Exercise: longitudinal speed of sound, mean nearest-neighbour distance and formation energy of crystals of three elements

Below are 13 crystals of three elements. Their longitudinal speed of sound, mean nearest-neighbour distance and formation energy were computed at the MACE-MPA-0 level with MACE. One column is not a calculated result. The mean atomic mass follows from the formula of each crystal.

\begin{tabular}{lrrrrr}
\hline
crystal & structure & longitudinal speed of sound (km/s) & mean atomic mass (u) & mean nearest-neighbour distance (Å) & formation energy (eV/atom) \\
\hline
Al2SiO5 & Cmcm & 10.348 & 20.3 & 1.7907 & -3.0044 \\
Al2CoPd6 & Cm & 4.750 & 83.5 & 2.5911 & -0.4645 \\
Y5GaN6 & P-6m2 & 5.893 & 49.9 & 2.2684 & -1.3635 \\
SiSn3O8 & P2/m & 7.257 & 42.7 & 1.9546 & -1.9747 \\
Lu2Si3O9 & P6\_3/mcm & 6.221 & 41.3 & 1.7248 & -3.2724 \\
HfNbO4 & Pmn2\_1 & 4.902 & 55.9 & 1.9668 & -3.0198 \\
Al3P2N & P3m1 & 7.760 & 26.2 & 2.1466 & -0.6467 \\
Hg3Sb2P4 & P-43m & 2.954 & 107.7 & 2.6728 & 0.3407 \\
CaSnO3 & R-3 & 6.290 & 41.4 & 2.1282 & -2.4239 \\
CoPdSn4 & P4/mmm & 3.786 & 106.7 & 2.7343 & -0.2324 \\
TiAlIr2 & P4/mmm & 5.428 & 114.8 & 2.6738 & -0.9082 \\
TaMo3N4 & P-3m1 & 7.930 & 65.6 & 2.1719 & -0.5431 \\
BaAgBi & P6\_3/mmc & 2.723 & 151.4 & 3.1696 & -0.6662 \\
\hline
\end{tabular}

For Al2SiO5 the longitudinal speed of sound is 10.348 km/s, the highest value in the table. For BaAgBi it is 2.723 km/s, the lowest value. A tendency appears when we sort by the mean atomic mass. As the mean atomic mass becomes higher, the longitudinal speed of sound mostly becomes lower. An example against the trend is TaMo3N4 compared with Lu2Si3O9. With 65.6 u against 41.3 u, TaMo3N4 has the higher mean atomic mass. Its longitudinal speed of sound, however, is higher: 7.930 km/s against 6.221 km/s. Next, compare TiAlIr2 with Al2CoPd6. This comparison also goes against the tendency. The mean atomic mass is 114.8 u for TiAlIr2 and 83.5 u for Al2CoPd6, so the mean atomic mass of TiAlIr2 is higher. The longitudinal speed of sound is 5.428 km/s for TiAlIr2 and 4.750 km/s for Al2CoPd6. Thus the longitudinal speed of sound of TiAlIr2 is higher than that of Al2CoPd6. The mean longitudinal speed of sound depends on the group. It is 7.942 km/s for the 3 crystals that contain silicon. It is 5.242 km/s for those that do not.